For 8 crystals that contain tin, we calculated the density, formation energy, band gap and volume per atom with PBE, using Quantum ESPRESSO 7.5, and collect the results in the following table.

```
crystal      structure  density (g/cm³)  formation energy (eV/atom)  band gap (eV)  volume per atom (Å³)
Fe3Co2NiSn6       Cmmm            8.231                      -0.064           0.00                17.759
CuAg5Sn2            Pm            9.438                       0.012           0.00                18.481
SnO2          fluorite            7.330                      -1.323           0.00                11.381
LiTlSnSb2        P-4m2            5.352                      -0.084           0.00                35.588
Zr2SnN4           Imma            6.151                      -0.863           1.26                13.775
Mg2GeSn2O8        C2/m            5.095                      -1.867           2.05                12.200
Hf3SnO8           Cmmm            9.809                      -2.860           2.11                11.034
Ca2TiSnO6         Amm2            4.080                      -2.596           2.62                13.949
```

Averaged over the 4 crystals that contain oxygen, the band gap is 1.69 eV. For the others, the mean is 0.32 eV. In most cases, a higher formation energy goes together with a smaller band gap. A comparison of Zr2SnN4 with SnO2 runs against this tendency: Zr2SnN4 has a higher formation energy (-0.863 eV/atom against -1.323 eV/atom), and yet its band gap, 1.26 eV, is larger than the 0.00 eV of SnO2.